**Table of maximum gap near the Fermi level and maximum atomic spin moment for point defects in crystals that contain oxygen**

This table covers 14 point defects in crystals that contain oxygen. Their maximum gap near the Fermi level and maximum atomic spin moment were obtained from calculations with PBEsol in Quantum ESPRESSO.

```
crystal,crystal structure,defect,max. gap near the Fermi level (eV),max. spin moment of an atom (μB)
K2MoO4,spinel,12.5% V,4.083,0.21
Li2AlGaO4,C2/m,"Cd-doped, cell of 32 atoms",3.899,0.13
SiGeN2O,P2_1,25% B,3.461,0.19
NaLiNb2O6,R3,"Na vacancy, cell of 39 atoms",2.979,0.07
HfO2,P2_1/c,"Cu interstitial, cell of 25 atoms",2.401,0.09
Y2Si2O7,C2/m,"Si vacancy, cell of 32 atoms",2.352,0.62
LaYTa2O8,P2,"Ta interstitial, cell of 25 atoms",2.344,0.19
Na2GeO3,Cmc2_1,"B-doped, cell of 36 atoms",2.254,0.32
Zr2TiGeO8,Cm,6.25% N,2.225,0.53
Sr2CaTeO6,P2_1/c,8.33% N,2.066,0.58
TiO2,P6_222,"N-doped, cell of 27 atoms",2.054,0.56
SiGe2SnO8,C2,"Bi-doped, cell of 24 atoms",1.552,0.23
Mg3MnO4,Pm-3m,"O vacancy (next to 4 Mg and 2 Mn), cell of 31 atoms",0.911,3.91
La2CrFeO6,R-3,"O vacancy, cell of 29 atoms",0.467,3.47
```

Of all entries, the largest maximum atomic spin moment belongs to the O vacancy in Mg3MnO4 (3.91 μB) and the smallest maximum atomic spin moment to the Na vacancy in NaLiNb2O6 (0.07 μB). Crystals with a larger maximum gap near the Fermi level generally have a smaller maximum atomic spin moment. The Si vacancy in Y2Si2O7 has a larger maximum gap near the Fermi level than Bi-doped SiGe2SnO8 (2.352 eV against 1.552 eV), yet its maximum atomic spin moment is larger, at 0.62 μB against 0.23 μB. Another counterexample is K2MoO4 with 12.5% V, whose maximum gap near the Fermi level is larger than that of the Cu interstitial in HfO2 (4.083 eV against 2.401 eV), while its maximum atomic spin moment, at 0.21 μB, is larger than the 0.09 μB of the Cu interstitial in HfO2.